Computed elastic constant C44, transverse speed of sound and mean nearest-neighbour distance for crystals that contain selenium

The table below lists the elastic constant C44, transverse speed of sound and mean nearest-neighbour distance of 13 crystals that contain selenium, all of which were calculated with MACE-MPA-0 in MACE.

```
crystal             C44 (GPa)  transverse speed of sound (km/s)  mean nearest-neighbour distance (Å)
ZnAlAsSe (R3m)             29                               2.7                               2.4544
Ge3SeS2 (P-3m1)            51                               2.6                               2.7467
Ba4Se3O (Pm-3m)            20                               2.3                               3.2435
ZnBeCdSe3 (P3m1)           18                               2.1                               2.3965
Ba2ZrTiSe6 (Fm-3m)         21                               2.1                               2.7621
Zn2TeSe (P3m1)             18                               2.0                               2.5411
CuGeSbSe (R3m)             16                               1.9                               2.4743
Zn2Hg2SeS3 (P3m1)          17                               1.8                               2.4713
Zn2Cd4Se5S (P3m1)          14                               1.8                               2.5670
Li2HgSiSe4 (I-42m)         18                               1.8                               2.4179
PbSe (rock salt)           14                               1.7                               3.1147
CdSnTeSe (R3m)             13                               1.5                               2.9882
CdHgTeSe (I-4m2)           20                               1.4                               2.7620
```

The calculated elastic constant C44 reaches its largest value for Ge3SeS2, namely 51 GPa, and its smallest for CdSnTeSe, namely 13 GPa. The elastic constant C44 and the transverse speed of sound broadly rise together: crystals whose elastic constant C44 is higher usually also have a higher transverse speed of sound. One pair that departs from this trend is CdHgTeSe and CuGeSbSe. Although the elastic constant C44 of CdHgTeSe is higher (20 GPa compared with 16 GPa), its transverse speed of sound of 1.4 km/s is lower than the 1.9 km/s found for CuGeSbSe. Splitting the table into the 3 crystals that contain sulfur and the rest, we obtain mean elastic constant C44 values of 27 GPa and 19 GPa, respectively.